### Table of formation energy and density of states near the Fermi level for crystals of space group I4/mmm

This table holds calculated formation energy and density of states near the Fermi level for 6 crystals of space group I4/mmm. I ran the calculations in ABINIT at the PBEsol level.

| crystal | formation energy (eV/atom) | DOS within 0.2 eV of the Fermi level (states/eV per atom) |
|---|---|---|
| Ta2Ag3 | 0.276 | 0.7 |
| AgSn2 | −0.002 | 0.4 |
| Ta2Al3 | −0.129 | 0.8 |
| ScNbSi4 | −0.245 | 0.5 |
| Ti2RuMo2 | −0.425 | 0.5 |
| Hf3Pt4 | −0.980 | 0.6 |

The density of states near the Fermi level ranges from 0.4 states/eV per atom for AgSn2 to 0.8 states/eV per atom for Ta2Al3. I see no clear relation between the formation energy and the density of states near the Fermi level in this table.